## Values of minimum direct gap and electron affinity for sheets that contain oxygen

This table covers 6 sheets that contain oxygen. For each crystal it gives minimum direct gap and electron affinity, as calculated with HSE06@PBE in GPAW. Before these calculations, all structures were relaxed with r2SCAN+D3(BJ).

| crystal | form | minimum direct gap (eV) | electron affinity (eV) |
|---|---|---|---|
| SnO | 3 layers | 2.856 | 3.053 |
| AgNO2 | 2 layers | 3.208 | 4.911 |
| ZnCdH4O4 | 2 layers | 3.966 | 1.581 |
| ZnH2O2 | 4 layers | 4.309 | 1.112 |
| As2O3 | 3 layers | 4.845 | 1.849 |
| LiHO | 3 layers | 5.528 | 0.834 |

Of the crystals in the table, AgNO2 has the largest electron affinity, at 4.911 eV. The smallest electron affinity belongs to LiHO, at 0.834 eV. The electron affinity and the minimum direct gap tend to move in opposite directions in this table. Compare AgNO2 with SnO. The electron affinity of AgNO2 is larger: 4.911 eV against 3.053 eV. The minimum direct gap of AgNO2 is larger: 3.208 eV against 2.856 eV. In the table, 3 crystals contain hydrogen. Their mean electron affinity is 1.176 eV, against 3.271 eV for the rest.